**Crystals that contain platinum: volume per atom and maximum atomic spin moment**

Calculations with LDA in VASP provided the volume per atom and maximum atomic spin moment of the 8 crystals that contain platinum in the table. Mean atomic masses were computed from the formula of each crystal and are not results of the calculations.

| crystal | structure | volume per atom (Å³) | max. spin moment of an atom (μB) | mean atomic mass (u) |
|---|---|---|---|---|
| Fe2CoPtB2 | Fmm2 | 9.284 | 1.674 | 65 |
| Fe2Ni9Pt | P4/mmm | 10.629 | 2.664 | 70 |
| Fe3Co4Ni4Pt | Pmm2 | 10.680 | 2.623 | 69 |
| Fe5Co6Pt | Pmmm | 10.884 | 2.588 | 69 |
| FeCoNiPt | P2/m | 11.648 | 2.715 | 92 |
| Co5Ni2Pt3 | P2/m | 11.676 | 1.652 | 100 |
| NiPt | P4/mmm | 12.504 | 0.000 | 127 |
| NiPt3 | Cu3Au type | 13.758 | 0.478 | 161 |

NiPt3 has the largest volume per atom of all entries, 13.758 Å³, while Fe2CoPtB2 has the smallest volume per atom, 9.284 Å³. With some exceptions, the crystals with a larger volume per atom are also those with a higher mean atomic mass. Compared with Fe2Ni9Pt, Fe5Co6Pt has a larger volume per atom (10.884 Å³ against 10.629 Å³) and nevertheless a lower mean atomic mass (69 u against 70 u). A mean volume per atom of 10.625 Å³ is found for the 5 crystals that contain iron, and one of 12.646 Å³ for the rest.